Here we turn to 19 crystals of four elements. Their maximum atomic spin moment and volume per atom, as calculated with PBEsol in VASP, are listed in the table that follows.

```
crystal	max. spin moment of an atom (μB)	volume per atom (Å³)
Ba2VSbO6 (Fm-3m)	1.782	13.213
Ba2LuRuO6 (Fm-3m)	1.830	13.914
ErYCdAg (F-43m)	2.442	24.045
Ba2ScRuO6 (Fm-3m)	1.707	13.336
Al5CoNi3Cu (P4mm)	0.366	11.867
LuScNiO4 (I4mm)	0.443	10.662
NaFeSn2O6 (C2/c)	3.978	13.904
EuCdHgPd (F-43m)	6.488	21.537
MgCdCoO3 (P3m1)	2.570	12.917
Ca4TiRuO8 (Cmmm)	1.325	12.333
Ca3HfCrO7 (I4mm)	1.815	12.523
Sr2CaOsO6 (Fm-3m)	1.033	13.801
LaNd3Zr4O14 (R-3m)	2.832	13.659
KCrP2O7 (C2)	2.803	14.933
MnFeCoNi9 (P4mm)	3.215	10.615
CoNi3GePb (P3m1)	0.235	13.159
MnGa4FeO8 (F-43m)	4.364	10.638
Zn4CdCoAu2 (R-3m)	0.835	14.775
HfTi2MoO8 (Cmmm)	1.288	11.054
```

Comparing the maximum atomic spin moment with the volume per atom, we find no clear pattern connecting the two for these crystals. For the 3 crystals that contain iron, the mean maximum atomic spin moment is 3.852 μB, and for all the others it is 1.862 μB. The maximum atomic spin moment is largest for EuCdHgPd, where it reaches 6.488 μB, and smallest for CoNi3GePb, where it comes to 0.235 μB.

Calculations of this type leave open whether all the crystals listed can be made, and some of them have so far existed only on paper.